Calculated density and lattice parameter a: crystals with the cubic perovskite structure that contain chlorine

Each row is one of 6 crystals with the cubic perovskite structure that contain chlorine, with its density and lattice parameter a as calculated with PBEsol in VASP 6.6.1.

\begin{tabular}{lrr}
\hline
crystal & density (g/cm³) & a (Å) \\
\hline
TlSnCl3 & 4.4 & 5.47 \\
RbPdCl3 & 4.2 & 4.89 \\
CsPbCl3 & 4.2 & 5.62 \\
NaZnCl3 & 2.9 & 4.83 \\
KSrCl3 & 2.2 & 5.60 \\
KCaCl3 & 2.1 & 5.32 \\
\hline
\end{tabular}

Nothing in the table has a density above that of TlSnCl3, 4.4 g/cm³, or below that of KCaCl3, 2.1 g/cm³. There is no obvious connection in this table between the density of a crystal and its lattice parameter a.